The table below lists the defect formation energy and density of states near the Fermi level of 10 point defects in crystals that contain aluminium. All values were calculated with r2SCAN in GPAW.

| crystal | crystal structure | defect | defect formation energy (eV) | DOS within 0.4 eV of the Fermi level (states/eV per atom) |
|---|---|---|---|---|
| Ti3Al8Mo | Amm2 | C interstitial, cell of 37 atoms | 0.3 | 0.50 |
| Zr6Al2Fe | P-62m | Fe-on-Al antisite, cell of 27 atoms | 1.9 | 1.05 |
| Al4CuPt | I422 | Al-on-Cu antisite, cell of 24 atoms | 0.5 | 0.34 |
| AlRu | CsCl type | C interstitial, cell of 33 atoms | 1.3 | 0.55 |
| Al4NiRhRu2 | Pmm2 | Rh vacancy, cell of 31 atoms | 2.6 | 0.33 |
| V2AlC | P6_3/mmc | C-on-Al antisite, cell of 32 atoms | 4.4 | 0.58 |
| Al4CuRu | R-3m | Cu-on-Ru antisite, cell of 24 atoms | 0.5 | 0.37 |
| Hf4Al3 | P6/mmm | Hf vacancy (15-fold site), cell of 27 atoms | 3.4 | 0.59 |
| Al3CoCuIr | P4mm | Co-on-Al antisite (next to 6 Al, 4 Co and 4 Ir), cell of 24 atoms | 1.7 | 0.28 |
| HfAl2 | P6_3/mmc | Hf vacancy, cell of 35 atoms | 3.1 | 0.32 |

The density of states near the Fermi level does not follow the defect formation energy in any clear way for the crystals listed here. The 3 crystals that contain copper have a mean defect formation energy of 0.9 eV. For the others, a mean of 2.4 eV is found. Of all crystals in the table, the C-on-Al antisite in V2AlC has the highest defect formation energy, 4.4 eV, while the C interstitial in Ti3Al8Mo has the lowest defect formation energy, 0.3 eV.